### Crystals of space group P-6m2: elastic constant C33, shear modulus and mean nearest-neighbour distance

Below are elastic constant C33, shear modulus and mean nearest-neighbour distance of 8 crystals of space group P-6m2. All values were calculated with PET-MAD-S 1.6 in UPET 0.3.1.

```
crystal	C33 (GPa)	shear modulus (GPa)	mean nearest-neighbour distance (Å)
HfNb2WN4	531.7	161.6	2.181
W2SiB	412.1	140.3	2.334
TaNb6P7	350.2	112.1	2.542
Ta4NbP5	367.2	111.5	2.530
Y2BiP3	173.8	41.0	2.867
Na2AlBC2	142.5	37.8	2.119
Na6BiP	53.2	10.2	2.950
GaAg2Sn	94.4	7.4	2.841
```

The elastic constant C33 and the shear modulus tend to rise together: a higher elastic constant C33 mostly comes with a higher shear modulus. The trend fails for Ta4NbP5 against TaNb6P7. Elastic constant C33: 367.2 GPa and 350.2 GPa. Shear modulus: 111.5 GPa and 112.1 GPa. So Ta4NbP5 has the higher elastic constant C33, yet its shear modulus is lower.